Each of the 7 crystals of space group I-4m2 that contain phosphorus in the table was calculated with PBEsol in VASP 6.6.1, and the columns give the basal-plane lattice thermal conductivity at 300 K, minimum direct gap, entropy at 298 K and elastic constant C13 that came out.

```
crystal    basal-plane lattice thermal conductivity at 300 K (W/(m K))  minimum direct gap (eV)  entropy at 298 K (J/(K·mol of atoms))  C13 (GPa)
In2BP3                                                           13.26                    0.272                                     26       65.2
Al2InSbP2                                                        27.69                    0.872                                     29       51.4
Al2InAsP2                                                        29.69                    1.677                                     27       57.8
Ga3P2N                                                           30.24                    0.214                                     24       77.2
Ga3AsP2                                                          40.92                    1.275                                     29       56.5
GaIn2P3                                                          41.55                    0.764                                     30       55.2
B3PN2                                                           225.55                    1.458                                      6      144.3
```

Sorted from the highest entropy at 298 K to the lowest entropy at 298 K, the list starts with GaIn2P3 at 30 J/(K·mol of atoms) and ends with B3PN2 at 6 J/(K·mol of atoms). Crystals with a higher entropy at 298 K tend to have a lower elastic constant C13, though this is not a strict rule. Compare GaIn2P3 with Al2InSbP2. Although GaIn2P3 has a higher entropy at 298 K (30 J/(K·mol of atoms) versus 29 J/(K·mol of atoms)), its elastic constant C13 is higher (55.2 GPa versus 51.4 GPa).